The table lists the outward shift of the neighbours, maximum shift of a host atom and defect formation energy of 16 point defects in crystals that contain oxygen, calculated with MACE-MPA-0 in MACE 0.3.16.

```json
[
  {"crystal": "LaP3O9", "crystal structure": "C222_1", "defect": "O vacancy (site 1 of 5), cell of 25 atoms", "mean outward shift of neighbours (Å)": -0.3, "max. shift of a host atom (Å)": 0.568, "defect formation energy (eV)": 4.39},
  {"crystal": "SiGeSn2O8", "crystal structure": "C2/m", "defect": "Ge-on-Sn antisite, cell of 36 atoms", "mean outward shift of neighbours (Å)": -0.1, "max. shift of a host atom (Å)": 0.133, "defect formation energy (eV)": 0.04},
  {"crystal": "SnSiO4", "crystal structure": "Cmmm", "defect": "O vacancy (next to 1 Si and 2 Sn), +1.5% biaxial strain in the (001) plane, cell of 23 atoms", "mean outward shift of neighbours (Å)": -0.1, "max. shift of a host atom (Å)": 0.202, "defect formation energy (eV)": 4.30},
  {"crystal": "MgGeO3", "crystal structure": "C2/m", "defect": "O vacancy (next to 3 Ge and 1 Mg), cell of 29 atoms", "mean outward shift of neighbours (Å)": 0.0, "max. shift of a host atom (Å)": 1.136, "defect formation energy (eV)": 4.32},
  {"crystal": "ZnCd5O6", "crystal structure": "P-3m1", "defect": "O vacancy (site 1 of 3), cell of 35 atoms", "mean outward shift of neighbours (Å)": 0.0, "max. shift of a host atom (Å)": 0.052, "defect formation energy (eV)": 3.34},
  {"crystal": "SiGe2SnO8", "crystal structure": "P2", "defect": "O vacancy (next to 1 Ge, 1 Si and 1 Sn), cell of 23 atoms", "mean outward shift of neighbours (Å)": 0.0, "max. shift of a host atom (Å)": 0.468, "defect formation energy (eV)": 4.06},
  {"crystal": "Sr2TiNbO6", "crystal structure": "P4/mmm", "defect": "O vacancy (next to 1 Nb and 1 Ti), cell of 29 atoms", "mean outward shift of neighbours (Å)": 0.0, "max. shift of a host atom (Å)": 0.215, "defect formation energy (eV)": 5.92},
  {"crystal": "HfSnO4", "crystal structure": "Cmmm", "defect": "Sn-on-Hf antisite, cell of 24 atoms", "mean outward shift of neighbours (Å)": 0.0, "max. shift of a host atom (Å)": 0.011, "defect formation energy (eV)": 5.70},
  {"crystal": "Al2GaInO6", "crystal structure": "Cm", "defect": "O vacancy (next to 2 Al and 1 Ga), cell of 29 atoms", "mean outward shift of neighbours (Å)": 0.0, "max. shift of a host atom (Å)": 0.375, "defect formation energy (eV)": 5.12},
  {"crystal": "Zn2Al3GaO8", "crystal structure": "Cm", "defect": "Ga-on-Al antisite (site 1 of 3), cell of 28 atoms", "mean outward shift of neighbours (Å)": 0.1, "max. shift of a host atom (Å)": 0.060, "defect formation energy (eV)": 2.53},
  {"crystal": "SrSb2O6", "crystal structure": "P-31m", "defect": "Sb vacancy, cell of 26 atoms", "mean outward shift of neighbours (Å)": 0.1, "max. shift of a host atom (Å)": 0.172, "defect formation energy (eV)": 13.43},
  {"crystal": "Ba2TiNbO6", "crystal structure": "P4/mmm", "defect": "O vacancy (next to 2 Ti), cell of 29 atoms", "mean outward shift of neighbours (Å)": 0.2, "max. shift of a host atom (Å)": 0.179, "defect formation energy (eV)": 5.67},
  {"crystal": "ScAl3O6", "crystal structure": "R3", "defect": "Al vacancy (site 1 of 3), cell of 39 atoms", "mean outward shift of neighbours (Å)": 0.2, "max. shift of a host atom (Å)": 0.386, "defect formation energy (eV)": 11.46},
  {"crystal": "Ba2CuHgO4", "crystal structure": "P4/mmm", "defect": "Ba vacancy, cell of 31 atoms", "mean outward shift of neighbours (Å)": 0.2, "max. shift of a host atom (Å)": 0.244, "defect formation energy (eV)": 6.12},
  {"crystal": "LaCuO2", "crystal structure": "R-3m", "defect": "La-on-Cu antisite, cell of 32 atoms", "mean outward shift of neighbours (Å)": 0.3, "max. shift of a host atom (Å)": 0.294, "defect formation energy (eV)": -1.09},
  {"crystal": "NaSbO2", "crystal structure": "C2/c", "defect": "Sb vacancy, cell of 31 atoms", "mean outward shift of neighbours (Å)": 0.6, "max. shift of a host atom (Å)": 1.286, "defect formation energy (eV)": 1.70}
]
```

No clear link between the maximum shift of a host atom and the outward shift of the neighbours appears in these data. The largest maximum shift of a host atom in the table belongs to the Sb vacancy in NaSbO2, at 1.286 Å, and the smallest to the Sn-on-Hf antisite in HfSnO4, at 0.011 Å. The defects are neutral. Their energies refer to atoms exchanged with the pure elements.